Table of point defects in crystals that contain carbon with their computed defect formation energy, maximum shift of a host atom and outward shift of the neighbours

For 15 point defects in crystals that contain carbon we calculated the defect formation energy, maximum shift of a host atom and outward shift of the neighbours with PBEsol in GPAW 26.7.0, and the table collects the results.

```
crystal    crystal structure                                                     defect  defect formation energy (eV)  max. shift of a host atom (Å)  mean outward shift of neighbours (Å)
Si2GeC                  P3m1                         Si-on-C antisite, cell of 36 atoms                          -0.6                            0.3                                 0.309
VSiC2                 P6_3mc  Si-on-C antisite (next to 3 Si and 1 V), cell of 32 atoms                           2.4                            0.9                                 0.307
SiGe3C4                   Cm           Ge-on-C antisite (site 2 of 4), cell of 32 atoms                           3.7                            0.3                                 0.219
TiC                rock salt                                C vacancy, cell of 31 atoms                          -1.0                            0.1                                 0.078
ZrTa2C3                P-3m1                               Zr vacancy, cell of 23 atoms                           6.5                            0.1                                 0.049
VInC2                    R3m                               In vacancy, cell of 27 atoms                           4.7                            0.3                                 0.016
Si3SnPbC3                  –                 Sn-on-Pb antisite, sheet, cell of 32 atoms                          -0.3                            0.1                                 0.007
Ta3WC2                  P3m1         C vacancy (next to 3 Ta and 3 W), cell of 23 atoms                           2.7                            0.0                                 0.002
Si4SnC5                   Cm                  C vacancy (site 1 of 5), cell of 29 atoms                           4.5                            0.1                                 0.000
TaVC                    P3m1                         V-on-Ta antisite, cell of 27 atoms                           0.3                            0.0                                -0.025
Nb2SnC              P6_3/mmc                         C-on-Sn antisite, cell of 32 atoms                           3.0                            0.1                                -0.034
Al2CS                   R-3m                         S-on-Al antisite, cell of 28 atoms                           3.3                            0.2                                -0.160
WSiC2                   P3m1         C vacancy (next to 1 Si and 3 W), cell of 31 atoms                           0.7                            0.2                                -0.176
SiC                   P6_3mc           C-on-Si antisite (site 2 of 2), cell of 32 atoms                           3.3                            0.2                                -0.191
Si3C                    P3m1           C-on-Si antisite (next to 1 C), cell of 36 atoms                           0.2                            0.4                                -0.359
```

The outward shift of the neighbours and the defect formation energy seem unrelated for these crystals, at least in any way the table makes clear. If you scan the defect formation energy column, the top value belongs to the Zr vacancy in ZrTa2C3 with 6.5 eV and the bottom value to the C vacancy in TiC with -1.0 eV.